**Table of volume per atom and bulk modulus for crystals that contain indium**

For 7 crystals that contain indium, the table lists volume per atom and bulk modulus as calculated at the PET-OMat-S level in UPET.

```
crystal	structure	volume per atom (Å³)	bulk modulus (GPa)
Ga5In3Sb8	I-4m2	32.4	39.8
AlGaInSb3	Cm	32.1	42.3
Al5In3Bi2Sb4P2	Cm	30.5	45.5
In2Ni3Ag3	Pm	15.8	109.3
GaInN2	Pmn2_1	13.8	137.9
ScAlIn2N4	R3m	11.5	185.8
Li3InCo2O6	C2/m	9.2	117.0
```

Ga5In3Sb8 has the largest volume per atom in the table, at 32.4 Å³, and Li3InCo2O6 the smallest, at 9.2 Å³. As a rule, a higher bulk modulus goes with a smaller volume per atom here, with some exceptions.

GaInN2 and Li3InCo2O6 go against this: GaInN2 has the higher bulk modulus of the two (137.9 GPa against 117.0 GPa), yet its volume per atom is larger (13.8 Å³ against 9.2 Å³). Mean volume per atom: 31.7 Å³ for the 3 crystals that contain antimony, 12.6 Å³ for the rest.